### Calculated density of states near the Fermi level, density, Fermi velocity and mean nearest-neighbour distance for crystals that contain tellurium

The following table collects the density of states near the Fermi level, density, Fermi velocity and mean nearest-neighbour distance for 6 crystals that contain tellurium. Every entry comes from a calculation with PBEsol in SIESTA 5.4.2.

```
crystal             DOS within 0.2 eV of the Fermi level (states/eV per atom)  density (g/cm³)  mean Fermi velocity (×10⁵ m/s)  mean nearest-neighbour distance (Å)
CuTe (zinc blende)                                                        0.8            6.311                            6.15                               2.5372
V2TeSe (P-6m2)                                                            0.8            6.568                            2.32                               2.6584
GaInTe2 (R-3m)                                                            0.4            6.697                            9.17                               2.9862
AgSbTe2 (R-3m)                                                            0.2            7.278                            6.80                               2.9927
PdTe2 (CdI2 type)                                                         0.5            8.203                            6.80                               2.7217
HgPbTeS (P4/mmm)                                                          0.3            8.897                            6.05                               2.9210
```

If we sort by density, HgPbTeS comes out on top with 8.897 g/cm³ and CuTe ends up last with 6.311 g/cm³. Here the two properties run against each other: where the density of states near the Fermi level is higher, the density is usually lower. Compare PdTe2 and GaInTe2. PdTe2 has the higher density of states near the Fermi level, 0.5 states/eV per atom against 0.4 states/eV per atom. But its density, 8.203 g/cm³, is higher than the 6.697 g/cm³ of GaInTe2.